**Table of density and net spin moment per atom for crystals that contain cobalt**

The following table covers 19 crystals that contain cobalt. The density and net spin moment per atom given there were calculated in VASP 6.6.1 with PBEsol. The mean atomic mass follows from the formula alone and was not calculated.

| crystal | structure | mean atomic mass (u) | density (g/cm³) | net moment per atom (μB) |
|---|---|---|---|---|
| Ti2TaAl3Co6 | Pmm2 | 59.27 | 7.955 | 0.032 |
| CoAu3Sn4 | P2/m | 140.59 | 11.289 | 0.042 |
| Li4In2CoAu | R3m | 64.16 | 6.916 | 0.050 |
| Al5Co2NiCu2 | P4mm | 43.86 | 6.067 | 0.066 |
| LaCoAs3 | C2/m | 84.52 | 6.018 | 0.102 |
| MnCoP4 | P2/m | 39.63 | 5.261 | 0.105 |
| LiCo2O4 | spinel | 26.97 | 5.027 | 0.143 |
| SrCoPO2 | P4/mmm | 41.91 | 5.074 | 0.207 |
| CoNi2Pt12 | I4/m | 167.82 | 19.588 | 0.379 |
| CoPtIrRu | P4mm | 136.83 | 17.147 | 0.392 |
| LaZnCo2Ni2 | Ama2 | 73.26 | 8.545 | 0.394 |
| Co3Pd3PtW | P-4m2 | 109.37 | 13.851 | 0.396 |
| Fe6CoNiB8 | C2 | 33.70 | 7.215 | 0.450 |
| CsCoCuS2 | I-4m2 | 63.90 | 5.243 | 0.510 |
| CoNi4 | I4/m | 58.74 | 9.411 | 0.823 |
| CoRh | P4/nmm | 80.92 | 11.161 | 0.857 |
| AlCo4SiO8 | F-43m | 29.91 | 5.212 | 0.929 |
| AlGaFe2Co4 | P4/nmm | 55.52 | 8.270 | 1.240 |
| Fe6CoGe | P4/mmm | 58.33 | 8.675 | 1.863 |

The mean atomic mass does not follow the net spin moment per atom in any clear way here. Although the net spin moment per atom of CoPtIrRu and that of LaZnCo2Ni2 are almost equal, at 0.392 μB and 0.394 μB, their mean atomic mass differs clearly: 136.83 u against 73.26 u.